Crystals of space group Pm-3m: computed linear thermal expansion coefficient at 300 K, Grüneisen parameter, heat capacity at 300 K and Young's modulus

The table below covers 7 crystals of space group Pm-3m. Its columns give the linear thermal expansion coefficient at 300 K, Grüneisen parameter, heat capacity at 300 K and Young's modulus. None of these values was measured. They come from PET-OMAD-S calculations in UPET.

```
crystal,linear thermal expansion at 300 K (×10⁻⁶/K),Grüneisen parameter at 300 K,isobaric heat capacity at 300 K (J/(K·mol of atoms)),Young's modulus (GPa)
Hf3NbC4,6,1.8,19.1,405
YRh3B,8,1.7,22.0,220
Sr3CaO4,19,2.3,23.2,151
Ca4TeS3,16,1.6,24.0,85
Sr4Se3S,16,1.6,24.7,71
Ba4TeSe3,16,1.6,25.1,49
CsRb3F4,35,1.6,25.4,35
```

Of all crystals here, Hf3NbC4 has the highest Young's modulus: 405 GPa. CsRb3F4 has the lowest Young's modulus: 35 GPa. Sort the crystals by the heat capacity at 300 K, and you get exactly the reverse of the order by the Young's modulus. There is no exception.